Using revPBE in FLEUR, we calculated the effective electron mass and band gap of 6 crystals of space group R-3m, and the results are collected in the table below. Each structure had first been relaxed with PBE, a separate method from that used for the calculations themselves. The figure for mean atomic mass is no product of the calculations: the formula fixes it.

| crystal | electron mass (mₑ) | mean atomic mass (u) | band gap (eV) |
|---|---|---|---|
| NaAlO2 | 0.4 | 20 | 4.886 |
| B6P | 0.4 | 14 | 2.498 |
| B6Sb | 0.2 | 27 | 2.000 |
| ScInN2 | 0.7 | 47 | 1.905 |
| RbKSn2O3 | 0.3 | 59 | 1.349 |
| AlAuO2 | 0.5 | 64 | 0.601 |

Of all the crystals here, NaAlO2 has the largest band gap, at 4.886 eV, and AlAuO2 the smallest band gap, at 0.601 eV. On the whole, crystals with a higher mean atomic mass have a smaller band gap, though the rule is not strict. The trend is not without exceptions. The mean atomic mass of NaAlO2 is higher than that of B6P, 20 u compared with 14 u, but the band gap of NaAlO2 is larger: 4.886 eV against 2.498 eV.